## Table of calculated longitudinal speed of sound and bulk modulus: crystals of four elements

The table lists the longitudinal speed of sound and bulk modulus of 17 crystals of four elements, calculated with PBEsol in VASP 6.6.1.

```
crystal              longitudinal speed of sound (km/s)  bulk modulus (GPa)
MgZnCdTe3 (P3m1)                                   3.48                  41
LiIn3P2Te2 (P-4m2)                                 3.59                  41
CsKCd2Cl6 (Fm-3m)                                  3.93                  36
Ga3InSb3As (P3m1)                                  3.94                  51
BiCN2F (Cmcm)                                      4.30                  76
NaLi5Br2Cl4 (C2/m)                                 4.57                  30
Ca6Sb2AsN (Fm-3m)                                  5.09                  49
Al3CuAs2Se2 (P-4m2)                                5.25                  73
Al3CuP2Te2 (P-4m2)                                 5.32                  72
Al4NiIr2Ru (Pmmm)                                  6.07                 222
AlBSbN (R3m)                                       6.20                 115
Ga3B3As5N (P31m)                                   6.20                 109
Ca2ZrTiO6 (P4mm)                                   6.33                 109
Na3InCo2O6 (C2/m)                                  6.47                 128
AlGa3In2N6 (P31m)                                  6.83                 171
BaSrZr2O6 (P4/mmm)                                 7.08                 163
SrCaNb2O6 (Fm-3m)                                  7.43                 191
```

- Al4NiIr2Ru has the highest bulk modulus in the table, at 222 GPa, and NaLi5Br2Cl4 the lowest, at 30 GPa.
- In general, the longitudinal speed of sound rises with the bulk modulus, although not in every case.
- Counter to this tendency, the longitudinal speed of sound of Al4NiIr2Ru (6.07 km/s) is lower than that of Na3InCo2O6 (6.47 km/s), even though the bulk modulus of Al4NiIr2Ru is higher (222 GPa vs 128 GPa).